The table lists the surface energy, electron affinity and band gap of 15 films that contain chlorine, all calculated with PBEsol in GPAW.

```
crystal        crystal structure    film  surface energy (J/m²)  electron affinity (eV)  band gap (eV)
LiCl(001)              rock salt  12.8 Å                  0.174                     1.1            5.9
Na2HCl(11-20)               R-3m   7.4 Å                  0.320                     1.5            3.3
CsLi2Cl3(110)               Cmcm  14.6 Å                  0.091                     1.6            5.3
K3Na2Cl5(100)               Immm   6.2 Å                  0.309                     1.7            4.0
NaCl(110)              rock salt  15.8 Å                  0.352                     1.9            4.4
CsTlICl(110)                P4mm  10.2 Å                  0.087                     2.2            2.7
BaCl2(10-10)               P-62m  13.9 Å                  0.286                     2.2            4.6
Na2MgCl4(100)               Pbam   6.9 Å                  0.332                     2.8            4.1
PbCl2(100)                  Pnma   7.5 Å                  0.431                     2.9            2.8
PbClF(100)                P4/nmm   6.1 Å                  0.369                     3.0            3.2
Mg3H2Cl4(100)             I4/mmm  10.9 Å                  0.192                     3.3            4.1
Na2MnCl4(010)               Pbam   5.9 Å                  0.262                     3.3            1.8
ZnCl2(110)                 I-42d   9.7 Å                  0.277                     3.9            3.7
Rb2TiCl6(111)              Fm-3m  11.4 Å                  0.068                     4.5            2.2
AgCl(110)              rock salt   9.6 Å                  0.387                     4.7            0.8
```

On the whole, the electron affinity is smaller where the band gap is larger. A departure from this is found for Mg3H2Cl4(100) and CsTlICl(110). Although the band gap of Mg3H2Cl4(100) is larger (4.1 eV versus 2.7 eV), its electron affinity is larger (3.3 eV versus 2.2 eV). The electron affinity ranges from 1.1 eV for LiCl(001) to 4.7 eV for AgCl(110).